Calculated volume per atom, density of states near the Fermi level and density in crystals that contain molybdenum

Here 9 crystals that contain molybdenum are listed with volume per atom, density of states near the Fermi level and density. These values were calculated in SIESTA 5.4.2 with LDA. Measured volumes are usually a little larger than those from LDA. Densities from LDA are thus slightly high.

```
crystal             volume per atom (Å³)  DOS within 0.2 eV of the Fermi level (states/eV per atom)  density (g/cm³)
TiMoN (P3m1)                       11.79                                                      0.398             7.41
Zr3MoN4 (P-6m2)                    11.11                                                      0.557             7.95
Nb2MoCN2 (P-6m2)                   10.46                                                      0.306             8.51
Ni3Mo3SiGe2 (P-6)                  12.78                                                      0.817             9.20
NiMo3 (Cu3Au type)                 13.79                                                      0.782            10.43
Hf2NbMoC4 (Cmm2)                   11.52                                                      0.690            10.70
AgMo (WC type)                     15.55                                                      0.732            10.88
TaW2Mo2 (I4/mmm)                   15.65                                                      0.385            15.71
TaW3Mo2 (Cm)                       15.58                                                      0.422            16.42
```

- In most pairs of crystals, the one with the larger volume per atom also has the higher density.
- One exception is TiMoN. Its volume per atom of 11.79 Å³ exceeds the 10.46 Å³ of Nb2MoCN2. Its density, 7.41 g/cm³, is nevertheless lower than the 8.51 g/cm³ of Nb2MoCN2.
- Density is the mean atomic mass divided by the volume per atom. With the mass in u and the volume in Å³, the quotient is multiplied by 1.6605 to give g/cm³.
- Crystals that contain nitrogen number 3. Their volume per atom averages 11.12 Å³. The rest average 14.14 Å³.
- Of the crystals in the table, TaW2Mo2 has the largest volume per atom, at 15.65 Å³. The smallest volume per atom belongs to Nb2MoCN2, at 10.46 Å³.